Computed gap between filled and empty levels and maximum shift of a host atom for selected point defects in crystals that contain germanium

The values in the table were not taken from experiment but calculated with r2SCAN in VASP 6.6.1: they gave the gap between filled and empty levels and maximum shift of a host atom of 6 point defects in crystals that contain germanium.

| crystal | crystal structure | defect | gap between filled and empty levels (eV) | max. shift of a host atom (Å) |
|---|---|---|---|---|
| Si3Ge | Imm2 | Ge interstitial, cell of 33 atoms | 0.00 | 0.145 |
| Mg2GeO4 | spinel | Mg vacancy, cell of 27 atoms | 0.00 | 0.162 |
| RuGe | CsCl type | Ru-on-Ge antisite, cell of 32 atoms | 0.00 | 0.062 |
| Si5Ge7N16 | P1 | N vacancy (site 10 of 16), cell of 27 atoms | 0.21 | 0.273 |
| Si5GeC6 | P3m1 | Si vacancy (site 3 of 5), cell of 47 atoms | 0.50 | 0.325 |
| HfSiGeSnO8 | I-4m2 | O vacancy (2-fold site), cell of 23 atoms | 0.99 | 0.271 |

When the crystals were compared by maximum shift of a host atom and by gap between filled and empty levels, a larger maximum shift of a host atom was mostly matched by a larger gap between filled and empty levels. One exception was the N vacancy in Si5Ge7N16. Its maximum shift of a host atom of 0.273 Å was larger than the 0.271 Å of the O vacancy in HfSiGeSnO8, but its gap between filled and empty levels of 0.21 eV was smaller than the 0.99 eV of the O vacancy in HfSiGeSnO8. A useful comparison was that of the N vacancy in Si5Ge7N16 with the O vacancy in HfSiGeSnO8. Their maximum shifts of a host atom of 0.273 Å and 0.271 Å were almost equal, while their gaps between filled and empty levels of 0.21 eV and 0.99 eV were not.